For 6 crystals of space group Pm-3m, the lattice parameter a, density of states near the Fermi level and density given here were calculated with OFR2, using VASP 6.6.1. The mean atomic mass is included for comparison. It follows from the formula and was not calculated.

```
crystal  a (Å)  DOS within 0.2 eV of the Fermi level (states/eV per atom)  mean atomic mass (u)  density (g/cm³)
Ca3GaO    4.74                                                      0.695                 41.19             3.21
Sr3GaO    5.09                                                      0.964                 69.72             4.40
Ba3GaO    5.36                                                      0.955                 99.54             5.37
Ti3VN4    4.20                                                      0.556                 31.32             5.61
Zn3SnO    4.26                                                      0.395                 66.17             7.10
Cd3SnO    4.64                                                      0.381                 94.39             7.86
```

The density of states near the Fermi level ranges from 0.381 states/eV per atom for Cd3SnO to 0.964 states/eV per atom for Sr3GaO. Taken as a whole, the table shows a tendency for the density of states near the Fermi level to be lower in crystals whose density is higher. For Sr3GaO (density 4.40 g/cm³, density of states near the Fermi level 0.964 states/eV per atom) and Ca3GaO (density 3.21 g/cm³, density of states near the Fermi level 0.695 states/eV per atom), the tendency fails: the higher density belongs to Sr3GaO, yet its density of states near the Fermi level is higher. Averaged over the 3 crystals that contain gallium, the density of states near the Fermi level is 0.871 states/eV per atom, compared with 0.444 states/eV per atom for the rest.